Poisson's ratio, maximum zone-centre phonon frequency without LO shift and Young's modulus for crystals that contain tungsten

The table lists the Poisson's ratio, maximum zone-centre phonon frequency without LO shift and Young's modulus of 12 crystals that contain tungsten, calculated with MACE-MPA-0 in MACE 0.3.16.

| crystal | structure | Poisson's ratio | max. phonon at Γ, no LO shift (cm⁻¹) | Young's modulus (GPa) |
|---|---|---|---|---|
| CoCuW6 | Pm-3 | 0.31 | 168.5 | 279.6 |
| FeW3 | Fm-3m | 0.34 | 215.7 | 265.8 |
| Ni6WMo | P-6m2 | 0.32 | 219.1 | 232.7 |
| W2Mo5 | C2/m | 0.33 | 249.4 | 330.7 |
| Zn12WMo | R-3m | 0.29 | 264.2 | 161.5 |
| WAs2 | P6_3/mmc | 0.37 | 280.2 | 93.0 |
| ZrWN2 | P-6 | 0.40 | 469.7 | 156.7 |
| TiRuWN3 | Pm | 0.34 | 508.1 | 205.3 |
| Zr2W3N5 | R-3m | 0.40 | 519.1 | 140.2 |
| WMo5C6 | Amm2 | 0.31 | 610.6 | 429.9 |
| TiAlWC | P6_3mc | 0.26 | 621.2 | 303.1 |
| HfTi2WO8 | Cm | 0.37 | 787.3 | 115.5 |

Where the Young's modulus is higher, the Poisson's ratio is usually lower. One case against the trend: for W2Mo5 the Young's modulus is 330.7 GPa and the Poisson's ratio is 0.33, for Zn12WMo the Young's modulus is 161.5 GPa and the Poisson's ratio is 0.29. The higher Young's modulus here comes with the higher Poisson's ratio. The mean Poisson's ratio is 0.38 among the 3 crystals that contain nitrogen and 0.32 among the others.